**Minimum direct gap and effective electron mass of crystals of space group P2**

This file covers 11 crystals of space group P2. Their minimum direct gap and effective electron mass are results of calculations with mBJ in VASP 6.6.1, not measured values. The crystal structures were relaxed beforehand with r2SCAN. The mean atomic mass is determined by the formula and is therefore independent of the method used.

<table>
<tr><th>crystal</th><th>mean atomic mass (u)</th><th>minimum direct gap (eV)</th><th>electron mass (mₑ)</th></tr>
<tr><td>ZrSiGeO6</td><td>32</td><td>6.6</td><td>3.75</td></tr>
<tr><td>LuYTaNbO8</td><td>55</td><td>4.5</td><td>3.74</td></tr>
<tr><td>Y2TaNbO8</td><td>48</td><td>4.5</td><td>3.44</td></tr>
<tr><td>YScTaNbO8</td><td>45</td><td>4.6</td><td>2.70</td></tr>
<tr><td>Sc2TaNbO8</td><td>41</td><td>4.4</td><td>2.04</td></tr>
<tr><td>HfSiGeO6</td><td>42</td><td>7.3</td><td>1.33</td></tr>
<tr><td>SiGeSnO6</td><td>35</td><td>5.4</td><td>0.64</td></tr>
<tr><td>SiGeO4</td><td>27</td><td>7.0</td><td>0.64</td></tr>
<tr><td>HfSi2SnO8</td><td>40</td><td>5.3</td><td>0.57</td></tr>
<tr><td>HfSn3O8</td><td>55</td><td>4.2</td><td>0.37</td></tr>
<tr><td>Si10GeSn5</td><td>59</td><td>0.5</td><td>0.27</td></tr>
</table>

Within the table, the minimum direct gap is largest for HfSiGeO6, at 7.3 eV, and smallest for Si10GeSn5, at 0.5 eV. Across the table, the mean atomic mass mostly falls as the minimum direct gap rises, though not in every case. HfSiGeO6 and SiGeSnO6 run against the tendency: with a minimum direct gap of 7.3 eV against 5.4 eV, HfSiGeO6 has the larger minimum direct gap, whereas its mean atomic mass, 42 u against 35 u, is higher. A second departure from the tendency appears in the comparison of YScTaNbO8 with Sc2TaNbO8. Here YScTaNbO8 has the larger minimum direct gap (4.6 eV versus 4.4 eV), whereas its mean atomic mass, 45 u, is higher than the 41 u computed for Sc2TaNbO8. Averaged over the 4 crystals that contain tin, the minimum direct gap is 3.9 eV, while the remaining crystals average 5.6 eV.